## Band gaps in crystals that contain tellurium

Listed here are 17 crystals that contain tellurium with their band gaps, as calculated with HISS in the unnamed code. Before these calculations I relaxed the crystal structures with a different method, r2SCAN+D3(BJ). Mean atomic masses are taken from the formula of each crystal. They are not calculated results.

| crystal | structure | mean atomic mass (u) | band gap (eV) |
|---|---|---|---|
| Al2GaTe3 | C2/m | 84.4 | 2.21 |
| TeH2C6S2I2 | P-1 | 40.0 | 1.55 |
| Sn4TeS7 | Fmm2 | 68.9 | 1.43 |
| InGeTe3 | P-31m | 114.0 | 1.21 |
| Bi2Te3 | R-3m | 160.2 | 0.98 |
| Bi2TeSe2 | R3m | 140.7 | 0.93 |
| GaInGe2Te6 | P312 | 109.5 | 0.91 |
| Bi4Te4SeS | P2/m | 145.7 | 0.89 |
| Sn2Te3S | Fmm2 | 108.7 | 0.79 |
| BiSbTeSe2 | Cm | 123.3 | 0.70 |
| GaGeTe3 | P-31m | 105.0 | 0.70 |
| Sb2TeSe2 | R3m | 105.8 | 0.70 |
| SnTe2 | P4_2/nmc | 124.6 | 0.65 |
| Sb4Te4SeS | P2/m | 110.8 | 0.55 |
| SiTe2 | CdI2 type | 94.4 | 0.00 |
| Hf3TiTe8 | R-3m | 133.7 | 0.00 |
| TeH4C9N2 | C2/m | 16.7 | 0.00 |

Sorting the crystals by mean atomic mass brings no clear order into their band gap. Taking only the 3 crystals that contain gallium, I get a mean band gap of 1.27 eV. For the rest the mean is 0.74 eV.